## Debye temperature and lattice parameter c of crystals of space group Pmm2

The values in this table are Debye temperature and lattice parameter c for 7 crystals of space group Pmm2, calculated in the unnamed plane-wave code at the PBEsol level.

```
crystal     elastic Debye temperature (K)   c (Å)
In2SbAs                               212  6.2729
TiTaW2Si4                             409  5.1512
TiTaMo2Si4                            473  5.1395
Ti3TaSi4                              524  4.9557
Ti3NbSi4                              573  4.9524
Ti3WSi4                               436  4.8255
Ti3MoSi4                              541  4.7958
```

At the top end of the Debye temperature column sits Ti3NbSi4 with 573 K. At the bottom end sits In2SbAs with 212 K. If you compare lattice parameters c and Debye temperatures, the crystals with the larger lattice parameters c mostly have the lower Debye temperatures. The trend does not hold everywhere. Ti3TaSi4 has a larger lattice parameter c than Ti3WSi4 (4.9557 Å vs. 4.8255 Å), and still its Debye temperature (524 K) is higher than that of Ti3WSi4 (436 K).